For 17 sheets that contain sulfur, the net spin moment per atom and layer spacing were calculated with PBE+D3(BJ) using VASP 6.6.1. The results are collected in the following table.

| crystal | form | net moment per atom (μB) | layer spacing (Å) |
|---|---|---|---|
| V2AsPS6 | 2 layers | 0.400 | 6.096 |
| VS2 | 5 layers | 0.276 | 5.621 |
| VCrS4 | 2 layers | 0.272 | 5.610 |
| NbVS4 | 2 layers | 0.269 | 5.872 |
| ZrVSe2S2 | 2 layers | 0.181 | 5.809 |
| VFeTe2S2 | 2 layers | 0.160 | 6.058 |
| VPtSe3S | 2 layers | 0.157 | 5.621 |
| VSnSe3S | 2 layers | 0.141 | 5.747 |
| VSnSe2S2 | 2 layers | 0.140 | 5.767 |
| TiPS3 | 2 layers | 0.136 | 6.126 |
| TaVSnS6 | 2 layers | 0.134 | 5.536 |
| NbCrS4 | 2 layers | 0.131 | 5.842 |
| VSn2S6 | 2 layers | 0.111 | 5.654 |
| TiVS4 | 2 layers | 0.079 | 5.594 |
| VMo2Se2S4 | 2 layers | 0.052 | 5.992 |
| VMoTeS3 | 2 layers | 0.050 | 6.261 |
| CoSO | 2 layers | 0.028 | 4.574 |

The net spin moment per atom ranges from 0.028 μB for CoSO to 0.400 μB for V2AsPS6. For the crystals listed, the layer spacing gives no reliable indication of the net spin moment per atom. V2AsPS6 and VFeTe2S2 have nearly the same layer spacing (6.096 Å and 6.058 Å), yet their net spin moments per atom differ clearly, at 0.400 μB and 0.160 μB.